The table below lists the work function, density of states near the Fermi level, mean nearest-neighbour distance and energy above the bulk of 8 single layers. All values were calculated with PBE+D3(BJ) in VASP.

| crystal | work function (eV) | DOS within 0.2 eV of the Fermi level (states/eV per atom) | mean nearest-neighbour distance (Å) | energy above the bulk (J/m²) |
|---|---|---|---|---|
| InAsS4 | 6.09 | 0.346 | 2.45 | 0.38 |
| SiTe2 | 4.71 | 0.444 | 2.71 | 0.42 |
| In3Te4 | 4.92 | 0.196 | 2.94 | 0.44 |
| Sc2Bi2As3I3 | 5.04 | 0.127 | 2.79 | 0.44 |
| NbCrS4 | 5.91 | 0.397 | 2.34 | 0.55 |
| ReMo2S6 | 4.23 | 0.497 | 2.38 | 0.57 |
| ReMoSe4 | 4.32 | 0.430 | 2.52 | 0.59 |
| PdBi2 | 3.62 | 0.407 | 2.96 | 1.06 |

The work function mostly runs against the energy above the bulk. Crystals whose energy above the bulk is higher generally show a smaller work function. A case that breaks the pattern is NbCrS4. Its energy above the bulk of 0.55 J/m² is higher than the 0.42 J/m² of SiTe2, and yet its work function, at 5.91 eV, is larger than the 4.71 eV of SiTe2.

The work function spans a range from 3.62 eV for PdBi2 up to 6.09 eV for InAsS4, which mark the smallest and largest values in the set. A mean work function of 5.41 eV is found for the 3 crystals that contain sulfur, against 4.52 eV for the remaining ones.